For each of 9 crystals of four elements, the workflow calculated the formation energy, band gap and effective hole mass with r2SCAN, using VASP 6.6.1. The results are collected in the following table.

```
crystal,structure,formation energy (eV/atom),band gap (eV),hole mass (mₑ)
AlTlAsP,R3m,-0.23,0.5,0.112
AlGa3In4N8,P3m1,-0.43,0.3,0.347
Hf2NiPtGe2,P-4m2,-0.93,0.4,0.399
Be4CdSe2S3,R3m,-0.94,2.5,0.690
Tl2AgBiCl6,Fm-3m,-1.04,2.1,0.420
Sr6Si2SO,C2/m,-1.29,0.9,0.281
Ca2Mg4Se3S3,P2/m,-1.80,3.1,0.484
Zr2TiPb3O9,Amm2,-2.69,3.0,0.584
LaLuAl2O6,Pm,-3.37,2.7,1.702
```

In general, a larger band gap goes along with a lower formation energy in these crystals, with some exceptions. One exception is Be4CdSe2S3 compared with Sr6Si2SO. Although the band gap of Be4CdSe2S3 is larger, at 2.5 eV against 0.9 eV, its formation energy of −0.94 eV/atom is higher than the −1.29 eV/atom of Sr6Si2SO. Among all entries, Ca2Mg4Se3S3 shows the largest band gap and AlGa3In4N8 the smallest band gap, with values of 3.1 eV and 0.3 eV respectively.